Computed minimum direct gap and effective electron mass across crystals that contain oxygen

The calculations used r2SCAN in VASP 6.6.1 and cover 8 crystals that contain oxygen. For each, the table gives the minimum direct gap and effective electron mass. The geometries come from an earlier relaxation with PBE.

\begin{tabular}{lrr}
\hline
crystal & minimum direct gap (eV) & electron mass (mₑ) \\
\hline
SiCO4 (F222) & 6.955 & 0.6 \\
SnSiO4 (P-6m2) & 3.316 & 0.6 \\
Mg2GeSnO6 (R3) & 3.029 & 0.3 \\
SnSiO4 (Ima2) & 2.945 & 0.7 \\
HfGe2SnO8 (I-4m2) & 2.694 & 0.3 \\
BaZrAl2O6 (P4/mmm) & 2.476 & 0.7 \\
K6IBrO2 (P4/mmm) & 1.361 & 0.4 \\
Li2Pt4BiAsO8 (P4mm) & 1.217 & 0.4 \\
\hline
\end{tabular}

The minimum direct gap is largest for SiCO4 and smallest for Li2Pt4BiAsO8. The effective electron mass does not follow the minimum direct gap in any clear way here. A mean minimum direct gap of 4.405 eV is found for the 3 crystals that contain silicon, while the other crystals average 2.155 eV.